Listed below are 19 films that contain zinc together with their minimum direct gap, electron affinity and ionisation energy, as calculated with HSE06@PBE using GPAW 26.7.0. Structural relaxation preceded these calculations and was performed with PBEsol.

| crystal | crystal structure | film | minimum direct gap (eV) | electron affinity (eV) | ionisation energy (eV) |
|---|---|---|---|---|---|
| ZnSnO3(001) | C2/m | 11.8 Å | 3.26 | 5.9 | 9.14 |
| ZnF2(110) | rutile | 6.7 Å | 5.83 | 4.6 | 10.45 |
| ZnO(110) | zinc blende | 6.5 Å | 3.02 | 4.5 | 7.51 |
| ZnSnSbP(110) | – | 9 Å, P at the surface | 0.94 | 4.4 | 5.15 |
| MgZnCdO3(010) | Cm | 8.3 Å | 2.98 | 4.1 | 7.04 |
| ZnCdHgS3(11-20) | P3m1 | 6.0 Å | 2.55 | 4.0 | 6.51 |
| ZnSe2(110) | Pa-3 | 4.4 Å | 2.14 | 3.9 | 5.84 |
| Zn2CdHgS4(11-20) | P3m1 | 7.9 Å | 2.78 | 3.9 | 6.64 |
| ZnCd2Te3(010) | Imm2 | 20.2 Å | 1.90 | 3.7 | 5.56 |
| Zn2TeS(11-20) | R3m | 8.1 Å | 2.75 | 3.3 | 6.00 |
| MgZnO2(010) | Pmc2_1 | 16.8 Å | 3.43 | 3.2 | 6.67 |
| ZnBeO2(110) | I-42d | 7.5 Å | 4.71 | 3.2 | 7.73 |
| Li2ZnGeO4(010) | C2/m | 5.8 Å | 4.50 | 3.2 | 7.68 |
| Zn2CdTe3(100) | I-4m2 | 8.8 Å | 2.42 | 3.2 | 5.62 |
| ZnTe(10-10) | P6_3mc | 3.7 Å | 2.87 | 3.1 | 5.93 |
| ZnSe(110) | zinc blende | 4.0 Å | 3.41 | 3.1 | 6.47 |
| Zn2HgTe3(11-20) | P3m1 | 4.4 Å | 2.66 | 3.0 | 5.70 |
| SrZnO2(001) | Pnma | 16.9 Å | 3.72 | 3.0 | 6.71 |
| CaMg3Zn2O6(10-10) | – | 10 Å, Ca at the surface | 2.13 | 2.1 | 4.22 |

The table shows a tendency for the minimum direct gap to be larger in crystals whose ionisation energy is higher. One counterexample is ZnSnO3(001), whose ionisation energy of 9.14 eV is higher than that of SrZnO2(001) (6.71 eV). Its minimum direct gap of 3.26 eV is nevertheless smaller than the 3.72 eV found for SrZnO2(001). The trend also fails for ZnO(110) relative to MgZnO2(010). Although the ionisation energy of ZnO(110), at 7.51 eV, is higher than the 6.67 eV of MgZnO2(010), the minimum direct gap of ZnO(110) is smaller, with 3.02 eV compared with 3.43 eV. The largest minimum direct gap in the table belongs to ZnF2(110) (5.83 eV), the smallest to ZnSnSbP(110) (0.94 eV).